# Crystals of three elements compared by basal-plane product of resistivity and mean free path, mean nearest-neighbour distance and basal-plane Drude plasma energy

The table covers 7 crystals of three elements. Each row gives basal-plane product of resistivity and mean free path, mean nearest-neighbour distance and basal-plane Drude plasma energy as calculated with PBEsol, using the unnamed code.

```
crystal,structure,basal-plane product of resistivity and mean free path (×10⁻¹⁶ Ω m²),mean nearest-neighbour distance (Å),basal-plane Drude plasma energy (eV)
TiNb2N3,P-6m2,14.32,2.179,3.233
TaSiC2,P3m1,14.48,1.959,3.776
Ag2BC2,I4/mmm,8.34,1.764,5.711
TiTaCu,P4/nmm,5.98,2.669,5.950
Al2Ni3Cu,P4/mmm,7.48,2.446,6.213
CdCuSi,P6_3/mmc,8.73,2.529,7.840
GaCuAg,P3m1,7.47,2.598,8.504
```

The mean nearest-neighbour distance is largest for TiTaCu, at 2.669 Å, and smallest for Ag2BC2, at 1.764 Å. Crystals with a larger basal-plane product of resistivity and mean free path mostly have a smaller mean nearest-neighbour distance, though not without exception. Against this tendency, TiNb2N3 has a larger basal-plane product of resistivity and mean free path than Ag2BC2 (14.32 ×10⁻¹⁶ Ω m² against 8.34 ×10⁻¹⁶ Ω m²) and yet a larger mean nearest-neighbour distance (2.179 Å against 1.764 Å).